Using UPET 0.3.1 with PET-OMAD-S, I calculated the maximum zone-centre phonon frequency without LO shift, Young's modulus, minimum optical phonon frequency and Poisson's ratio of 7 crystals that contain niobium, and these are the values.

```
crystal,"max. phonon at Γ, no LO shift (cm⁻¹)",Young's modulus (GPa),min. optical phonon at Γ (cm⁻¹),Poisson's ratio
TaNbW2 (F-43m),228.46,183.63,145.5,0.364
MgHf2Nb (Pmm2),277.28,98.97,66.4,0.323
NbFeSb (half-Heusler),256.66,185.22,203.1,0.298
Ti2Nb2CN3 (P4mm),630.80,403.23,143.2,0.259
NbCu3Se4 (P-43m),307.88,55.29,73.5,0.251
NbN (I4_1md),530.68,457.00,187.3,0.241
TiNbWSi6 (P2),401.26,297.53,139.8,0.208
```

Crystals with a higher Poisson's ratio mostly have a lower maximum zone-centre phonon frequency without LO shift. One exception is Ti2Nb2CN3: its Poisson's ratio is higher than that of TiNbWSi6 (0.259 against 0.208), yet its maximum zone-centre phonon frequency without LO shift is higher (630.80 cm⁻¹ against 401.26 cm⁻¹).